Calculations with PET-OMAD-S in UPET supply the heat capacity at 300 K, density and Poisson's ratio of 6 crystals of space group R3m that contain antimony, and these values make up the table below.

| crystal | isobaric heat capacity at 300 K (J/(K·mol of atoms)) | density (g/cm³) | Poisson's ratio |
|---|---|---|---|
| Al2SbAs | 22.6 | 4.012 | 0.27 |
| InAlSb2 | 23.5 | 5.038 | 0.28 |
| Al2SbP | 22.0 | 3.506 | 0.29 |
| In2SbP | 23.7 | 5.334 | 0.31 |
| GaAlSb2 | 23.4 | 4.899 | 0.26 |
| AlBSbN | 18.2 | 5.012 | 0.26 |

On the whole, crystals with a higher heat capacity at 300 K also have a higher density. The tendency does not hold in every case. Compare Al2SbAs and AlBSbN: the former has the higher heat capacity at 300 K (22.6 J/(K·mol of atoms) against 18.2 J/(K·mol of atoms)), but its density is lower (4.012 g/cm³ against 5.012 g/cm³).